For 8 crystals of space group P4/mmm that contain copper, longitudinal speed of sound and elastic constant C44 were calculated with PBE using VASP 6.6.1 and are tabulated below.

```
crystal  longitudinal speed of sound (km/s)  C44 (GPa)
CuAu                                    3.6      54.63
Ta2Cu                                   4.2      41.06
TaCu                                    4.3      99.95
CuIr                                    4.5     100.30
NbCu                                    5.2     101.05
NiCu                                    5.3      97.58
Al2CuRh                                 5.9     100.46
Al2CoCu                                 6.3     114.64
```

- Where the longitudinal speed of sound is higher, the elastic constant C44 is mostly higher as well.
- Compared with CuIr, NiCu has the higher longitudinal speed of sound (5.3 km/s against 4.5 km/s), yet its elastic constant C44 of 97.58 GPa is lower than the 100.30 GPa of CuIr.
- The elastic constant C44 ranges from 41.06 GPa for Ta2Cu to 114.64 GPa for Al2CoCu.